Computed density, effective electron mass and effective hole mass for a set of crystals that contain indium

The table below lists the density, effective electron mass and effective hole mass of 7 crystals that contain indium, all calculated with PBE in Quantum ESPRESSO 7.5.

```
crystal    structure  density (g/cm³)  electron mass (mₑ)  hole mass (mₑ)
Ga2InN3        P-3m1             7.60               0.217            0.63
AlGaIn2S6         R3             4.23               0.094            0.69
Al3InAs4       P-43m             4.13               0.085            0.19
AlIn5P6         P3m1             4.29               0.063            0.15
AlInO3            Cm             5.37               0.260            3.02
Lu2GaInO6      P-6m2             8.08               0.344            1.20
NaInSe2         R-3m             4.93               0.112            0.62
```

Lu2GaInO6 stands out with the largest effective electron mass in the table (0.344 mₑ), while the smallest effective electron mass belongs to AlIn5P6 (0.063 mₑ). Crystals with a larger effective electron mass tend to have a larger effective hole mass as well, although the trend is not strict. Ga2InN3 and AlGaIn2S6 are an example that does not fit. Although the effective electron mass of Ga2InN3 is larger (0.217 mₑ, versus 0.094 mₑ for AlGaIn2S6), its effective hole mass is smaller (0.63 mₑ, versus 0.69 mₑ). Averaged over the 4 crystals that contain aluminium, the effective electron mass is 0.126 mₑ. For the remaining crystals the average is 0.224 mₑ.